Calculated elastic constant C13, Young's modulus, minimum optical phonon frequency and elastic constant C12 of crystals that contain sulfur

The following table contains calculated values of the elastic constant C13, Young's modulus, minimum optical phonon frequency and elastic constant C12 for 8 crystals that contain sulfur. The calculations were carried out in MACE 0.3.16 with MACE-MPA-0.

| crystal | C13 (GPa) | Young's modulus (GPa) | min. optical phonon at Γ (cm⁻¹) | C12 (GPa) |
|---|---|---|---|---|
| InPbS2 (P4/mmm) | 28 | 55.15 | 25.0 | 52.61 |
| Li2ZnSnS4 (I-4) | 32 | 50.76 | 99.8 | 25.74 |
| YCu2PS2 (I4/mmm) | 34 | 46.10 | 29.7 | 42.74 |
| Mg2HgSeS2 (P3m1) | 35 | 39.50 | 31.1 | 38.58 |
| Mg2Mn4SeS5 (P3m1) | 36 | 39.88 | 33.7 | 41.74 |
| CuPbS2 (P4/mmm) | 39 | 72.76 | −137.4 | 52.26 |
| Zn2Cd2SO3 (P4/mmm) | 65 | 99.26 | −154.6 | 71.21 |
| Ni4Sb3S5 (R3) | 71 | 117.01 | 94.6 | 56.25 |

A higher elastic constant C12 tends to go with a higher Young's modulus in this table. This does not hold for Mg2Mn4SeS5 and Li2ZnSnS4. The elastic constant C12 of Mg2Mn4SeS5 is higher (41.74 GPa against 25.74 GPa), but its Young's modulus is lower (39.88 GPa against 50.76 GPa). Zn2Cd2SO3 is found to have the highest elastic constant C12 in the table (71.21 GPa), while Li2ZnSnS4 has the lowest (25.74 GPa).

In the table of phonon frequencies, imaginary frequencies are listed as negative numbers. Where they are present, the structure is taken to be unstable in the given form.